For each of the 14 sheets that contain cadmium below, the minimum direct gap and ionisation energy were calculated with PBE+D3(BJ), using GPAW 26.7.0.

```
crystal,form,minimum direct gap (eV),ionisation energy (eV)
CaCdBr4,3 layers,3.3,7.3
CdBiClO2,single layer,3.2,6.9
Cd2I3Cl,2 layers,2.1,6.3
CdGeI4,3 layers,2.4,5.8
CaCdH4O4,2 layers,2.8,4.6
ZnCdP2S6,single layer,2.5,6.1
CdF2,"parallel, F over a deeper F",3.5,8.8
CdI2,"parallel, I over Cd",2.4,6.3
CaCdCl4,2 layers,4.0,8.0
MgCdI4,2 layers,2.5,6.2
Sc2CdSe4,"parallel, Se over a deeper Se",1.4,5.4
ZnCd2Cl6,2 layers,3.9,7.9
CdBr2,2 layers,3.1,7.2
CdCl2,"parallel, Cl over a deeper Cl",3.8,8.0
```

- The minimum direct gap ranges from 1.4 eV for Sc2CdSe4 to 4.0 eV for CaCdCl4.
- Where the minimum direct gap is larger, the ionisation energy is usually higher too, although the relation is not strict.
- CaCdH4O4 and Cd2I3Cl run against this trend. The minimum direct gap of CaCdH4O4 is larger (2.8 eV versus 2.1 eV), while its ionisation energy is lower (4.6 eV versus 6.3 eV).